Crystals of space group P-3m1 that contain iridium: elastic constant C44, elastic constant C33 and bulk modulus

This table holds calculated values of the elastic constant C44, elastic constant C33 and bulk modulus for 10 crystals of space group P-3m1 that contain iridium. The calculations were done in MACE at the MACE-MPA-0 level.

```
crystal    C44 (GPa)  C33 (GPa)  bulk modulus (GPa)
Co2IrSi6       51.16      260.9                 180
Rb4CuIrC4       4.91      272.4                  36
Rb4AuIrC4       4.48      268.4                  36
NiCu3Ir2       68.16      301.6                 203
In3Ir2         48.01      217.3                 119
Ir2RuSi6        8.70      220.4                 181
CuIr           66.50      310.9                 231
CoIr2Si6       34.66      253.1                 176
TiAl3Ir2       51.97      265.8                 145
AlIr2Si2       78.25      283.2                 207
```

There is a general tendency for the bulk modulus to be higher in crystals whose elastic constant C44 is higher. Not every pair follows this. Although TiAl3Ir2 has a higher elastic constant C44 than Ir2RuSi6 (51.97 GPa against 8.70 GPa), its bulk modulus is lower (145 GPa against 181 GPa). The elastic constant C44 ranges from 4.48 GPa for Rb4AuIrC4 up to 78.25 GPa for AlIr2Si2.